The table lists the basal-plane Drude plasma energy and density of 18 crystals that contain palladium, calculated with PBEsol in Quantum ESPRESSO 7.5. The values of mean atomic mass derive from the composition, not from the calculations.

```
crystal            basal-plane Drude plasma energy (eV)  density (g/cm³)  mean atomic mass (u)
Li2PdH2 (I4/mmm)                                    4.1            4.251                  24.5
NiPdSi4 (P4/mmm)                                    5.4            5.321                  46.2
PdSiGe (I-4m2)                                      7.1            6.806                  69.0
YPd2Si2 (I4/mmm)                                    4.6            7.148                  71.6
PdTe2 (CdI2 type)                                   6.0            8.339                 120.5
Cu2PdH2 (I4/mmm)                                    5.7            9.112                  47.1
CuPd2Sb (P3m1)                                      5.6           10.091                  99.5
FePd (R-3m)                                         6.9           10.107                  81.1
InPd (WC type)                                      6.3           10.318                 110.6
NiPd (WC type)                                      6.1           10.710                  82.6
NiPd (P4/mmm)                                       7.2           10.849                  82.6
PdRu (P4/nmm)                                       8.0           12.340                 103.7
PdRu (P4/mmm)                                       7.8           12.366                 103.7
CuAuPd2 (P3m1)                                      6.1           13.538                 118.3
HgPd (P4/mmm)                                       5.9           15.009                 153.5
AuPd (P4/mmm)                                       6.8           16.020                 151.7
PdIr (P4/mmm)                                       7.8           17.395                 149.3
PdPt3 (P4/mmm)                                      8.0           19.340                 172.9
```

Density and basal-plane Drude plasma energy broadly go together in this set, with a higher density usually matched by a higher basal-plane Drude plasma energy. HgPd and PdSiGe run against this tendency. The density of HgPd is higher (15.009 g/cm³ against 6.806 g/cm³), yet its basal-plane Drude plasma energy is lower (5.9 eV against 7.1 eV). The comparison of AuPd with PdRu (P4/nmm) yields a further exception. Of the two, AuPd has the higher density, 16.020 g/cm³ as opposed to 12.340 g/cm³. Its basal-plane Drude plasma energy, however, is lower: 6.8 eV for AuPd against 8.0 eV for PdRu (P4/nmm).